## Tabulated substitution energy and distance to the site's neighbours of aluminium-doped crystals that contain oxygen

The table below lists the substitution energy and distance to the site's neighbours of 13 aluminium-doped crystals that contain oxygen, as calculated with PET-OMat-S in UPET.

```
crystal,crystal structure,defect,substitution energy (eV),mean distance to neighbours (Å)
Th2SiGeO8,I-4m2,"Al-doped, cell of 48 atoms",-2.183,1.79
MgZn3O4,P3m1,"Al-doped, cell of 48 atoms",-2.817,1.82
Li6ZnO4,P4_2/nmc,"Al-doped, cell of 44 atoms",-2.559,1.82
SiGeN2O,Cm,"Al-doped, cell of 30 atoms",0.742,1.83
MgZnGeSnO6,R3,"Al-doped, cell of 40 atoms",-2.533,1.87
SiGeO4,P-42_1m,"Al-doped, cell of 24 atoms",0.877,1.89
SiGe3O8,P2/m,"Al-doped, cell of 48 atoms",0.325,1.91
Mg2SiGeO6,R3,"Al-doped, cell of 40 atoms",0.712,1.92
Mg2TiGeO6,R3,"Al-doped, cell of 40 atoms",2.001,1.95
Mg3ZnO4,Pm-3m,"Al-doped, cell of 64 atoms",-2.351,1.96
MgZnSiO4,Imma,"Al-doped, cell of 56 atoms",-0.391,1.97
PbO2,Pbcn,"Al-doped, cell of 24 atoms",-3.276,1.97
Mg4ZnCdO6,P-3m1,"Al-doped, cell of 48 atoms",-2.216,2.00
```

- Of the crystals in the table, Al-doped Mg2TiGeO6 has the highest substitution energy, at 2.001 eV, and Al-doped PbO2 has the lowest, at −3.276 eV.
- Comparing distance to the site's neighbours with substitution energy across the table does not reveal a consistent trend.
- For the 7 crystals in the table that contain germanium, the mean substitution energy amounts to −0.008 eV. The remaining crystals average −2.268 eV.

The defects are treated as neutral, and the energies are referenced to the pure elements as the source and sink of atoms.